## Survey of electron affinity, ionisation energy and band gap across films with (0001) faces

The electron affinity, ionisation energy and band gap tabulated here were calculated for 9 films with (0001) faces. The calculations used r2SCAN and were run in GPAW. Note on method: the structures were relaxed with PBE ahead of, and independently of, the calculations reported here.

```
crystal        crystal structure                               film  electron affinity (eV)  ionisation energy (eV)  band gap (eV)
Ge4Br(0001)                    –  13 Å, H-capped, Br at the surface                     5.4                    5.69            0.3
Rb3Bi(0001)             P6_3/mmc                             17.4 Å                     1.8                    2.10            0.3
Ge4Cl(0001)                    –  13 Å, H-capped, Cl at the surface                     5.8                    6.12            0.3
Te(0001)                  P3_121                              6.0 Å                     5.3                    5.84            0.5
In2Se3(0001)                R-3c                              6.3 Å                     4.8                    5.93            1.1
Tl6TeO6(0001)                R-3                              7.5 Å                     3.7                    5.77            2.1
Ga2O3(0001)                 R-3c                              9.1 Å                     4.0                    7.23            3.3
AlGaO3(0001)                   –             9 Å, Ga at the surface                     2.7                    6.88            4.2
Y2O3(0001)                 P-3m1                             11.8 Å                     1.9                    6.64            4.7
```

Splitting the table, the 4 entries that contain oxygen average 3.6 eV in band gap, compared with 0.5 eV for the others. Crystals with a larger band gap tend, on the whole, to have a higher ionisation energy as well. One departure from the trend involves Tl6TeO6(0001) and Ge4Cl(0001). The band gap is 2.1 eV for Tl6TeO6(0001) and 0.3 eV for Ge4Cl(0001), whereas the ionisation energy is 5.77 eV and 6.12 eV respectively, so the ionisation energy of Tl6TeO6(0001) is lower despite its larger band gap. Another exception is found in Y2O3(0001) and Ga2O3(0001). Although Y2O3(0001) has the larger band gap, at 4.7 eV compared with 3.3 eV, its ionisation energy is lower, being 6.64 eV against 7.23 eV for Ga2O3(0001).